## A table of band gap and lattice parameter a for crystals of space group Imma that contain sulfur

The table below lists the band gap and lattice parameter a of 10 crystals of space group Imma that contain sulfur. All values were calculated with r2SCAN in the unnamed plane-wave code.

```
crystal    band gap (eV)  a (Å)
TiWS4               0.00  6.657
WSnS4               0.00  6.775
MgZnSiS4            0.74  7.113
PtSnS4              0.93  7.147
ZnCdSiS4            0.95  7.190
ZrPtS4              0.77  7.234
Ca3SiS              0.88  7.269
MgZnGeS4            0.29  7.308
ZrSnS4              0.67  7.386
Sn3PbSeS3           0.00  8.359
```

Ca3SiS and MgZnGeS4 have nearly the same lattice parameter a, 7.269 Å and 7.308 Å, but their band gap differs clearly: 0.88 eV against 0.29 eV. The lattice parameter a and the band gap show no clear connection in these results. On average, the band gap is 0.86 eV for the 3 crystals that contain silicon and 0.38 eV for all the others.